# Volume per atom and density of states near the Fermi level of crystals of three elements

Below are 19 crystals of three elements. For each, the volume per atom and density of states near the Fermi level are given. The values come from LDA calculations in VASP.

```json
[
  {"crystal": "Ga3BSb4", "structure": "R3m", "volume per atom (Å³)": 25.177, "DOS within 0.2 eV of the Fermi level (states/eV per atom)": 0.04},
  {"crystal": "HfTeS", "structure": "P3m1", "volume per atom (Å³)": 24.315, "DOS within 0.2 eV of the Fermi level (states/eV per atom)": 0.26},
  {"crystal": "AgAu3Pb4", "structure": "R3m", "volume per atom (Å³)": 22.804, "DOS within 0.2 eV of the Fermi level (states/eV per atom)": 0.40},
  {"crystal": "Pt3GeS4", "structure": "Pmmm", "volume per atom (Å³)": 18.774, "DOS within 0.2 eV of the Fermi level (states/eV per atom)": 0.20},
  {"crystal": "Hf4ZnPt", "structure": "C2/m", "volume per atom (Å³)": 18.372, "DOS within 0.2 eV of the Fermi level (states/eV per atom)": 0.62},
  {"crystal": "LiAlGe", "structure": "half-Heusler", "volume per atom (Å³)": 17.293, "DOS within 0.2 eV of the Fermi level (states/eV per atom)": 0.03},
  {"crystal": "MgSc3O", "structure": "Pm-3m", "volume per atom (Å³)": 16.958, "DOS within 0.2 eV of the Fermi level (states/eV per atom)": 0.61},
  {"crystal": "ScZnAu6", "structure": "P4/mmm", "volume per atom (Å³)": 16.550, "DOS within 0.2 eV of the Fermi level (states/eV per atom)": 0.44},
  {"crystal": "TaNbMo2", "structure": "Pmmm", "volume per atom (Å³)": 16.044, "DOS within 0.2 eV of the Fermi level (states/eV per atom)": 0.62},
  {"crystal": "TaSiAs", "structure": "P4/nmm", "volume per atom (Å³)": 15.628, "DOS within 0.2 eV of the Fermi level (states/eV per atom)": 0.23},
  {"crystal": "ZrPtSi2", "structure": "Pmn2_1", "volume per atom (Å³)": 15.279, "DOS within 0.2 eV of the Fermi level (states/eV per atom)": 0.27},
  {"crystal": "Ag2RhIr", "structure": "P3m1", "volume per atom (Å³)": 14.761, "DOS within 0.2 eV of the Fermi level (states/eV per atom)": 0.87},
  {"crystal": "NiRu2Si6", "structure": "Immm", "volume per atom (Å³)": 13.811, "DOS within 0.2 eV of the Fermi level (states/eV per atom)": 0.36},
  {"crystal": "Mg2ZnCu3", "structure": "R-3m", "volume per atom (Å³)": 13.770, "DOS within 0.2 eV of the Fermi level (states/eV per atom)": 0.38},
  {"crystal": "TiTa2N", "structure": "P4/nmm", "volume per atom (Å³)": 13.549, "DOS within 0.2 eV of the Fermi level (states/eV per atom)": 0.60},
  {"crystal": "TiWSi4", "structure": "F222", "volume per atom (Å³)": 13.368, "DOS within 0.2 eV of the Fermi level (states/eV per atom)": 0.33},
  {"crystal": "SrCuO2", "structure": "P4/mmm", "volume per atom (Å³)": 12.557, "DOS within 0.2 eV of the Fermi level (states/eV per atom)": 0.17},
  {"crystal": "TiMoN", "structure": "Imma", "volume per atom (Å³)": 11.568, "DOS within 0.2 eV of the Fermi level (states/eV per atom)": 0.61},
  {"crystal": "ZrHfN2", "structure": "P-6m2", "volume per atom (Å³)": 11.367, "DOS within 0.2 eV of the Fermi level (states/eV per atom)": 0.25}
]
```

The largest volume per atom belongs to Ga3BSb4, at 25.177 Å³. The smallest volume per atom belongs to ZrHfN2, at 11.367 Å³. In this table the density of states near the Fermi level and the volume per atom show no clear relation. Crystals that contain nitrogen: 3 entries, mean volume per atom 12.161 Å³. All others: mean volume per atom 17.216 Å³.

LDA slightly underestimates volumes as a rule. This makes densities slightly too high.